# Results for crystals that contain scandium: maximum zone-centre phonon frequency without LO shift and Debye temperature

So far I have finished 7 crystals that contain scandium. The table shows their maximum zone-centre phonon frequency without LO shift and Debye temperature, all calculated with MACE-MPA-0+D3(BJ) in MACE.

```
crystal,"max. phonon at Γ, no LO shift (cm⁻¹)",elastic Debye temperature (K)
ScAlO3 (C2/m),748.9,710
ScGa3O6 (R3),655.1,569
BaSc2TiO6 (Imm2),713.0,476
KScZr2O6 (Amm2),789.5,470
Sc2CdO4 (spinel),622.4,460
ScTaO4 (I-4m2),651.2,429
CsScHf2O6 (Amm2),767.7,397
```

I looked for a trend between Debye temperature and maximum zone-centre phonon frequency without LO shift but found none that is clear in these data.